Calculated elastic constant C33 and transverse speed of sound in crystals that contain chlorine

Here 14 crystals that contain chlorine are listed with elastic constant C33 and transverse speed of sound. These values were calculated in VASP with PBEsol.

| crystal | C33 (GPa) | transverse speed of sound (km/s) |
|---|---|---|
| Li6NCl3 (P-3m1) | 71.8 | 3.800 |
| Ba2CuClO2 (R-3m) | 66.0 | 1.819 |
| Ba2SbCl (R-3m) | 21.5 | 1.663 |
| Ca2SbCl (P3m1) | 50.4 | 1.775 |
| LiAgCl2 (P4/mmm) | 69.5 | 1.802 |
| MnInCl3 (R3m) | 49.3 | 2.035 |
| Mg3H2Cl4 (I4/mmm) | 67.5 | 2.846 |
| K2CdCl4 (I4/mmm) | 43.3 | 1.844 |
| BeCl2 (P3_121) | 67.3 | 2.577 |
| HfBN2Cl (I-4m2) | 307.0 | 2.231 |
| CsTiTlCl6 (P3m1) | 11.9 | 1.169 |
| AgCl (wurtzite) | 39.1 | 0.703 |
| Na4TlBrCl4 (R-3m) | 40.8 | 1.909 |
| Cs3BrCl2 (P-6m2) | 27.8 | 1.262 |

The elastic constant C33 is highest for HfBN2Cl (307.0 GPa). It is lowest for CsTiTlCl6 (11.9 GPa). In most pairs of crystals, the one with the higher transverse speed of sound also has the higher elastic constant C33. One exception is MnInCl3. Its transverse speed of sound of 2.035 km/s exceeds the 1.802 km/s of LiAgCl2. Its elastic constant C33, 49.3 GPa, is nevertheless lower than the 69.5 GPa of LiAgCl2. These results say nothing about whether each crystal can be synthesized. Some of the crystals exist only on paper.